The transverse speed of sound and static permittivity of 12 crystals of space group P-4m2 were computed with PBEsol. VASP 6.6.1 was used for all runs, and the table shows the results.

| crystal | transverse speed of sound (km/s) | static relative permittivity |
|---|---|---|
| Be2TeSe | 3.1 | 8 |
| Mg2SeS | 2.5 | 7 |
| ZnBeS2 | 3.7 | 8 |
| GaAlN2 | 4.9 | 9 |
| ZrTiCo2As2 | 3.5 | 29 |
| MgZnSe2 | 2.2 | 9 |
| ZnBeSe2 | 2.8 | 9 |
| ZrHfGe2O8 | 3.1 | 13 |
| CsKMgSe2 | 1.6 | 9 |
| AlInP2 | 3.2 | 12 |
| YScN2 | 2.9 | 13 |
| Ca2CdSe2F2 | 2.5 | 13 |

Here the static permittivity and the transverse speed of sound seem unrelated. Neither tracks the other in a clear way. The transverse speed of sound is highest for GaAlN2 (4.9 km/s) and lowest for CsKMgSe2 (1.6 km/s).